The mean nearest-neighbour distance, work function, surface energy and density of states near the Fermi level in the following table are calculated values. They were obtained with r2SCAN in GPAW 26.7.0 for 6 films that contain molybdenum.

| crystal | crystal structure | film | mean nearest-neighbour distance (Å) | work function (eV) | surface energy (J/m²) | DOS within 0.2 eV of the Fermi level (states/eV per atom) |
|---|---|---|---|---|---|---|
| MoB2(11-20) | P6/mmm | 4.5 Å | 1.936 | 5.23 | 2.353 | 0.57 |
| MoB(001) | Cmcm | 10.7 Å | 2.048 | 4.25 | 3.576 | 0.59 |
| WMo2(0001) | CdI2 type | 10.9 Å | 2.596 | 4.00 | 3.232 | 0.63 |
| MoP(11-20) | WC type | 9.6 Å | 2.419 | 4.60 | 2.570 | 0.84 |
| WMo(010) | Cmme | 4.5 Å | 2.578 | 4.50 | 3.097 | 0.96 |
| TiMo(010) | Cmmm | 6.9 Å | 2.666 | 4.74 | 2.352 | 1.18 |

Of all crystals in the table, MoB2(11-20) has the largest work function (5.23 eV), and WMo2(0001) has the smallest work function (4.00 eV). As a tendency, a crystal with a higher surface energy has a smaller work function. Not every pair fits. Take MoB2(11-20) (surface energy 2.353 J/m², work function 5.23 eV) and TiMo(010) (surface energy 2.352 J/m², work function 4.74 eV): MoB2(11-20) has the higher surface energy, yet its work function is larger.